Using UPET 0.3.1 at the PET-OMAD-S level, I obtained the elastic constant C13, bulk modulus and volume per atom of 12 crystals that contain tin, as listed below.

```json
[
  {"crystal": "SnC3", "structure": "P-4m2", "C13 (GPa)": 146, "bulk modulus (GPa)": 200, "volume per atom (Å³)": 10.15},
  {"crystal": "Mg3ZnSn2O8", "structure": "R-3m", "C13 (GPa)": 93, "bulk modulus (GPa)": 154, "volume per atom (Å³)": 11.35},
  {"crystal": "InAg4Au2Sn", "structure": "P3m1", "C13 (GPa)": 85, "bulk modulus (GPa)": 97, "volume per atom (Å³)": 18.48},
  {"crystal": "GeSn3C2", "structure": "I-4m2", "C13 (GPa)": 71, "bulk modulus (GPa)": 93, "volume per atom (Å³)": 19.51},
  {"crystal": "Si9Sn", "structure": "I-4", "C13 (GPa)": 60, "bulk modulus (GPa)": 81, "volume per atom (Å³)": 21.18},
  {"crystal": "Si7SnC8", "structure": "P3m1", "C13 (GPa)": 59, "bulk modulus (GPa)": 199, "volume per atom (Å³)": 11.01},
  {"crystal": "Ge5SnPb4", "structure": "I-4", "C13 (GPa)": 37, "bulk modulus (GPa)": 43, "volume per atom (Å³)": 31.04},
  {"crystal": "CdSnP2", "structure": "R3m", "C13 (GPa)": 34, "bulk modulus (GPa)": 59, "volume per atom (Å³)": 25.25},
  {"crystal": "Sr2CdHg4Sn", "structure": "R-3m", "C13 (GPa)": 31, "bulk modulus (GPa)": 41, "volume per atom (Å³)": 25.40},
  {"crystal": "SiSn3Pb6", "structure": "R3m", "C13 (GPa)": 25, "bulk modulus (GPa)": 35, "volume per atom (Å³)": 36.86},
  {"crystal": "ZrSn3S8", "structure": "R-3m", "C13 (GPa)": 17, "bulk modulus (GPa)": 41, "volume per atom (Å³)": 22.97},
  {"crystal": "CdSnF6", "structure": "R-3", "C13 (GPa)": 16, "bulk modulus (GPa)": 15, "volume per atom (Å³)": 15.62}
]
```

Crystals with a higher elastic constant C13 mostly have a higher bulk modulus as well. I note an exception in InAg4Au2Sn and Si7SnC8: InAg4Au2Sn has the higher elastic constant C13 (85 GPa, against 59 GPa for Si7SnC8), while its bulk modulus of 97 GPa is lower than the 199 GPa of Si7SnC8. The elastic constant C13 is nearly the same for Si9Sn and Si7SnC8 (60 GPa and 59 GPa), yet their bulk moduli differ clearly: 81 GPa and 199 GPa. In this table SnC3 has the highest elastic constant C13, 146 GPa, and CdSnF6 the lowest, 16 GPa. I average the elastic constant C13 separately: 92 GPa for the 3 crystals that contain carbon, and 44 GPa for the rest.

Whether all of these crystals can be made is not something these calculations show, and some exist only on paper.